Minimum optical phonon frequency, maximum zone-centre phonon frequency without LO shift and density in crystals of four elements

I calculated the minimum optical phonon frequency, maximum zone-centre phonon frequency without LO shift and density of 13 crystals of four elements with SevenNet-0, using SevenNet 0.13.0, and the table lists the results. I did not calculate the mean atomic mass: it follows from the formula alone.

| crystal | mean atomic mass (u) | min. optical phonon at Γ (cm⁻¹) | max. phonon at Γ, no LO shift (cm⁻¹) | density (g/cm³) |
|---|---|---|---|---|
| NbPb2BiO6 (P4/mmm) | 81 | −240 | 725 | 8.530 |
| BaSnPbO4 (Cmc2_1) | 75 | −101 | 674 | 7.441 |
| Ti2Pd2SiGe (Pmn2_1) | 68 | 70 | 330 | 7.353 |
| Sr3ZrHf2O9 (P-3m1) | 57 | −116 | 817 | 6.575 |
| LaSc2BiO6 (P-3m1) | 53 | 48 | 680 | 5.855 |
| LaTiFe4Si4 (C2/m) | 52 | 74 | 448 | 6.004 |
| BaSrZr2O6 (I-42m) | 50 | −56 | 768 | 5.618 |
| HfTiGe2O6 (I4mm) | 47 | −178 | 894 | 5.852 |
| ZrHfGe2O8 (I-4) | 45 | 128 | 725 | 7.032 |
| HfSi2SnO8 (I-4m2) | 40 | 135 | 967 | 6.021 |
| KLaTi2O6 (Amm2) | 37 | 58 | 688 | 4.979 |
| MgZn2CuO4 (P-42m) | 35 | 91 | 488 | 4.769 |
| Al2Ga3BN6 (Cm) | 30 | −180 | 822 | 4.814 |

The highest density in the table belongs to NbPb2BiO6 (8.530 g/cm³), the lowest to MgZn2CuO4 (4.769 g/cm³). On the whole, the density is higher where the mean atomic mass is higher. The density of LaSc2BiO6 is lower than that of ZrHfGe2O8 (5.855 g/cm³ against 7.032 g/cm³), even though LaSc2BiO6 has the higher mean atomic mass (53 u against 45 u). Density is mean atomic mass over volume per atom. The volume per atom of LaSc2BiO6 is 15.1 Å³, that of ZrHfGe2O8 is 10.7 Å³, and this difference more than makes up for the heavier atoms of LaSc2BiO6. In the table of phonon frequencies, a negative value stands for an imaginary frequency. Where one appears, I take it to mean that the structure is not stable in this form.